I calculated the formation energy, volume per atom and band gap of 13 crystals that contain oxygen with PW91, using SIESTA 5.4.2, and put the results in the table below.

```
crystal,formation energy (eV/atom),volume per atom (Å³),band gap (eV)
W2SnO8 (Cmmm),-1.82,12.13,0.000
MgCuO2 (R-3m),-1.58,9.81,0.000
GeSn3O8 (Pmmm),-1.47,12.28,0.000
NaTiO3 (P4mm),-2.40,13.52,0.000
RbLaCuO3 (Imm2),-1.90,15.99,0.000
YTi2CuO6 (Pmn2_1),-2.85,11.42,0.914
AlAgPt3O8 (R3m),-0.82,12.22,0.979
ZrTiO4 (R-3m),-3.27,10.34,1.526
LuSc2BiO6 (R32),-2.95,12.97,1.682
Ba2SrTi3O9 (P4mm),-3.32,12.95,1.778
BaSrTi2O6 (P4mm),-3.40,12.68,1.780
Lu2O3 (Ia-3),-3.66,14.28,3.571
Li2SiO3 (Cmc2_1),-2.53,10.16,5.042
```

I see a tendency for a larger band gap to come with a lower formation energy, with a few entries that don't follow it. One case that doesn't fit is AlAgPt3O8 compared with NaTiO3. The band gap of AlAgPt3O8 is 0.979 eV and that of NaTiO3 is 0.000 eV, but the formation energy of AlAgPt3O8 (-0.82 eV/atom) is higher than the -2.40 eV/atom of NaTiO3. I also see this with Li2SiO3 compared to ZrTiO4. The band gap of Li2SiO3 is larger, 5.042 eV against 1.526 eV, while its formation energy is higher, -2.53 eV/atom against -3.27 eV/atom.

I would expect the measured densities to be slightly higher, since PW91 usually gives slightly larger volumes.